**Crystals that contain selenium: band gaps**

Calculations with LDA in CP2K 2026.2 give the band gaps for the 7 crystals that contain selenium in the table below. The atomic positions and cell shapes come from an earlier relaxation with r2SCAN. Note the difference in origin: the mean atomic mass follows from the formula, while the other values were calculated.

\begin{tabular}{lrr}
\hline
crystal & mean atomic mass (u) & band gap (eV) \\
\hline
Zn5Te2Se2S (Imm2) & 77.2 & 0.9 \\
MgCu2SiSe4 (Pmn2\_1) & 61.9 & 0.7 \\
InTlTeSe (Ima2) & 131.4 & 0.4 \\
FeAsSe (P2\_1/c) & 69.9 & 0.4 \\
SnSeS (Imma) & 76.6 & 0.3 \\
Cu2ZnSnSe4 (I-42m) & 78.4 & 0.0 \\
Sc5As4Se (I4/m) & 60.3 & 0.0 \\
\hline
\end{tabular}

If we sort the crystals by band gap, their mean atomic mass follows no clear pattern.